The table lists the density of states near the Fermi level, maximum atomic spin moment and work function of 8 films that contain nickel, calculated with RPBE in SIESTA 5.4.2. Before these calculations, the structures were relaxed with PBE.

| crystal | crystal structure | film | DOS within 0.2 eV of the Fermi level (states/eV per atom) | max. spin moment of an atom (μB) | work function (eV) |
|---|---|---|---|---|---|
| Fe3Co2Ni(010) | Cmmm | 17.5 Å | 0.9 | 3.02 | 4.26 |
| Ni2Cu3(10-11) | R-3m | 8.7 Å | 0.9 | 0.61 | 4.14 |
| FeCoNi(100) | Imm2 | 6.2 Å | 1.1 | 3.03 | 3.79 |
| Co3Ni2PtIr2(100) | – | 10 Å, Pt at the surface | 1.3 | 1.86 | 4.61 |
| FeNi(001) | Cccm | 8.7 Å | 1.0 | 3.08 | 3.61 |
| Co2NiIr(100) | – | 10 Å, Co at the surface | 1.2 | 1.99 | 4.20 |
| Co3Ni2RhIr2(100) | – | 10 Å, Rh at the surface | 1.3 | 1.83 | 4.36 |
| NiAu2Pd(110) | P4/mmm | 6.2 Å | 1.3 | 0.70 | 4.76 |

A higher density of states near the Fermi level is, for the most part, accompanied by a larger work function. The tendency does not hold for FeCoNi(100) and Fe3Co2Ni(010). Although FeCoNi(100) has a higher density of states near the Fermi level (1.1 states/eV per atom, compared with 0.9 states/eV per atom), its work function is smaller: 3.79 eV against 4.26 eV. With 4.76 eV, NiAu2Pd(110) has the largest work function of all, while the work function of FeNi(001), 3.61 eV, is the smallest in the table. The mean work function is 3.89 eV for the 3 crystals that contain iron and 4.41 eV for the others.